### Computed substitution energy, distance to the site's neighbours and change in volume per atom across point defects in crystals that contain bromine

Below are the substitution energy, distance to the site's neighbours and change in volume per atom for 6 point defects in crystals that contain bromine, calculated with SevenNet-0+D3(BJ) as implemented in SevenNet 0.13.0.

```json
[
  {"crystal": "RbBr", "crystal structure": "rock salt", "defect": "S-doped, cell of 32 atoms", "substitution energy (eV)": 2.6, "mean distance to neighbours (Å)": 3.239, "change in volume (%)": 0.2},
  {"crystal": "BaBr2", "crystal structure": "Pnma", "defect": "Se-doped, cell of 24 atoms", "substitution energy (eV)": 2.3, "mean distance to neighbours (Å)": 3.339, "change in volume (%)": -0.4},
  {"crystal": "Ta2PdBr3N3", "crystal structure": "Cm", "defect": "Te-doped, cell of 27 atoms", "substitution energy (eV)": 1.2, "mean distance to neighbours (Å)": 2.810, "change in volume (%)": 0.1},
  {"crystal": "AuBr", "crystal structure": "P4_2/ncm", "defect": "S-doped, +1.2% biaxial strain in the (001) plane, cell of 32 atoms", "substitution energy (eV)": 0.9, "mean distance to neighbours (Å)": 2.310, "change in volume (%)": -0.5},
  {"crystal": "Bi2BrClO2", "crystal structure": "Imma", "defect": "Pb-doped, cell of 24 atoms", "substitution energy (eV)": 0.8, "mean distance to neighbours (Å)": 2.505, "change in volume (%)": 1.6},
  {"crystal": "BiSBr", "crystal structure": "Pnma", "defect": "Cd-doped, cell of 24 atoms", "substitution energy (eV)": 0.5, "mean distance to neighbours (Å)": 2.784, "change in volume (%)": -1.0}
]
```

The substitution energy is highest for S-doped RbBr, at 2.6 eV, and lowest for Cd-doped BiSBr, at 0.5 eV. On the whole, a larger distance to the site's neighbours goes along with a higher substitution energy in this set. One pair that goes against the trend is Cd-doped BiSBr and S-doped AuBr. The distance to the site's neighbours is 2.784 Å for Cd-doped BiSBr and 2.310 Å for S-doped AuBr, while the substitution energy is 0.5 eV and 0.9 eV, so the substitution energy of Cd-doped BiSBr is lower despite its larger distance to the site's neighbours.